For 8 films with (001) faces, the density of states near the Fermi level and work function were calculated with LDA, using VASP, and are collected in the table. Before these calculations, the structures were relaxed with r2SCAN.

| crystal | crystal structure | film | DOS within 0.2 eV of the Fermi level (states/eV per atom) | work function (eV) |
|---|---|---|---|---|
| PaC2(001) | I4/mmm | 15.2 Å | 1.0 | 4.74 |
| TiCu(001) | P4/nmm | 17.5 Å | 1.0 | 4.35 |
| LaNiSi2(001) | Cmcm | 6.1 Å | 0.8 | 3.97 |
| PdSn(001) | Pnma | 12.6 Å | 0.5 | 4.49 |
| TiNbN2(001) | I4_1/amd | 8.6 Å | 0.5 | 3.32 |
| Sr2CrO4(001) | I4/mmm | 18.8 Å | 0.4 | 2.73 |
| Ti3CN2(001) | I4/mmm | 19.1 Å | 0.4 | 3.44 |
| MgZn2(001) | C2/c | 12.1 Å | 0.3 | 3.95 |

In general, the work function is larger where the density of states near the Fermi level is higher. Not all crystals follow this pattern. For TiNbN2(001), the density of states near the Fermi level is 0.5 states/eV per atom and thus higher than the 0.3 states/eV per atom of MgZn2(001), while the work function of TiNbN2(001) (3.32 eV) is smaller than that of MgZn2(001) (3.95 eV).